All entries in the table below, the volume per atom and lattice parameter c of 9 crystals of the NiAs type that contain sulfur, are results of calculations with MACE-MPA-0 performed in MACE.

```
crystal  volume per atom (Å³)   c (Å)
FeS                    12.420  5.2291
NiS                    13.468  5.2991
HgS                    22.040  6.6573
MnS                    16.939  6.0413
NbS                    15.729  6.7041
PdS                    16.692  5.5813
ZnS                    16.636  5.9576
LaS                    26.026  7.5985
ZrS                    17.716  6.9759
```

The lattice parameter c spans a range from 5.2291 Å for FeS to 7.5985 Å for LaS. Crystals with a larger lattice parameter c mostly show a larger volume per atom too, even if a few do not follow this pattern. A counterexample is provided by NbS and MnS. With a lattice parameter c of 6.7041 Å, NbS lies above MnS at 6.0413 Å, but its volume per atom, at 15.729 Å³, is smaller than the 16.939 Å³ found for MnS. Compare HgS and NbS: the lattice parameter c is 6.6573 Å and 6.7041 Å, nearly identical, whereas the volume per atom is 22.040 Å³ and 15.729 Å³.